# Worked example with crystals of space group Im-3m that contain fluorine and their density, lattice parameter a and band gap

Each row of the table below is one of 6 crystals of space group Im-3m that contain fluorine. The columns give the density, lattice parameter a and band gap, which we calculated with PBEsol in GPAW.

| crystal | density (g/cm³) | a (Å) | band gap (eV) |
|---|---|---|---|
| K4Mg3NiF12 | 3.4 | 7.986 | 1.8 |
| Cs4SnPb3F12 | 5.7 | 9.559 | 2.1 |
| Al3GaF12 | 3.2 | 7.358 | 6.1 |
| AlGa3F12 | 3.6 | 7.553 | 4.4 |
| K4MgNi3F12 | 3.8 | 7.998 | 0.4 |
| Cs4Sn3PbF12 | 5.2 | 9.460 | 1.5 |

The largest lattice parameter a in the table belonged to Cs4SnPb3F12, with 9.559 Å, and the smallest to Al3GaF12, with 7.358 Å. Next we compared the lattice parameter a with the density. Crystals with a larger lattice parameter a mostly had a higher density as well, though not in every case. Not all crystals followed this. Compared with AlGa3F12, K4Mg3NiF12 had a larger lattice parameter a, 7.986 Å against 7.553 Å, and still a lower density, 3.4 g/cm³ against 3.6 g/cm³.